# Single layers and their computed band gap, electron affinity and ionisation energy

The values of band gap, electron affinity and ionisation energy below were calculated, not measured. They cover 10 single layers and were obtained with optB88-vdW in SIESTA 5.4.2. Structure relaxation was done separately, with PBEsol.

| crystal | band gap (eV) | electron affinity (eV) | ionisation energy (eV) |
|---|---|---|---|
| WMoTe4 | 1.168 | 3.77 | 4.936 |
| PtSnS4 | 1.268 | 4.89 | 6.157 |
| CdGeCl6 | 2.603 | 5.18 | 7.780 |
| CdGeBr2Cl4 | 2.138 | 5.26 | 7.400 |
| ZrHfSe4 | 0.498 | 5.31 | 5.806 |
| CdGeBr4Cl2 | 1.767 | 5.36 | 7.132 |
| CdGeBr6 | 1.502 | 5.48 | 6.978 |
| ZrHfSe2S2 | 0.499 | 5.49 | 5.991 |
| HfSnS4 | 0.227 | 6.34 | 6.566 |
| ZrSnS4 | 0.193 | 6.36 | 6.556 |

On the whole, the ionisation energy follows the band gap upward. One exception involves WMoTe4 and ZrSnS4. Of the two, WMoTe4 has the larger band gap, 1.168 eV to 0.193 eV. Its ionisation energy, at 4.936 eV, is lower than the 6.556 eV of ZrSnS4. The mean ionisation energy is 7.322 eV among the 4 crystals that contain cadmium. It is 6.002 eV among the others. Of all entries, CdGeCl6 has the highest ionisation energy (7.780 eV). WMoTe4 has the lowest (4.936 eV).